The table below lists the elastic constant C12 and transverse speed of sound of 14 crystals that contain ruthenium. I calculate all values with LDA in GPAW.

| crystal | C12 (GPa) | transverse speed of sound (km/s) |
|---|---|---|
| TiTaRuW (F-43m) | 184 | 2.499 |
| TaRuW2 (F-43m) | 225 | 2.678 |
| HfRu (CsCl type) | 133 | 2.693 |
| ScRu (CsCl type) | 113 | 2.755 |
| RuGe (CsCl type) | 148 | 2.782 |
| TaRuWMo (F-43m) | 215 | 2.812 |
| TaNbRuW (F-43m) | 172 | 2.868 |
| VRu (CsCl type) | 250 | 2.922 |
| RuGe (P2_13) | 170 | 2.942 |
| ZrRu (CsCl type) | 131 | 2.945 |
| GaRu (CsCl type) | 191 | 3.139 |
| CoRuSi2 (P4/mmm) | 214 | 3.363 |
| RuSi (P2_13) | 187 | 3.632 |
| Al2CoRu (P4/mmm) | 149 | 4.039 |

In this table, the elastic constant C12 does not follow the transverse speed of sound in any clear way. Of all the crystals here, Al2CoRu comes out with the highest transverse speed of sound (4.039 km/s), while TiTaRuW has the lowest (2.499 km/s).